Using r2SCAN within the unnamed code, we calculated the band gap, minimum optical phonon frequency, density of states near the Fermi level and density of 12 crystals that contain aluminium. The results are collected in the table.

```
crystal              band gap (eV)  min. optical phonon at Γ (cm⁻¹)  DOS within 0.2 eV of the Fermi level (states/eV per atom)  density (g/cm³)
AlRu (WC type)                 0.0                            235.4                                                       0.46            7.692
AlPt (CsCl type)               0.0                            221.6                                                       0.32           12.791
ScAl2 (cubic Laves)            0.0                            175.3                                                       0.56            3.045
Al2NiW (Heusler)               0.0                            168.0                                                       0.77            9.056
Al2NiCu (P4/mmm)               0.0                            156.6                                                       0.21            5.961
Al3Co (P4/mmm)                 0.0                            117.6                                                       0.40            4.215
LaAl3Pd (I4mm)                 0.0                             92.4                                                       0.46            5.299
TaAl6W (Cmmm)                  0.0                             82.8                                                       0.32            7.171
Th3Al2 (P4/mbm)                0.0                             46.5                                                       1.11            9.038
GaAlSb2 (C2/m)                 0.0                             36.2                                                       0.32            6.070
AlGaCu2Se2O2 (C2)              0.0                            −96.1                                                       0.03            5.349
AlWSe4 (Cmmm)                  0.0                           −103.5                                                       0.65            6.488
```

The present results reveal no clear association between minimum optical phonon frequency and density. The minimum optical phonon frequency ranges from −103.5 cm⁻¹ for AlWSe4 to 235.4 cm⁻¹ for AlRu.

The phonon frequencies are tabulated with imaginary values reported as negative numbers. Any such value signals that the structure is not stable in this configuration.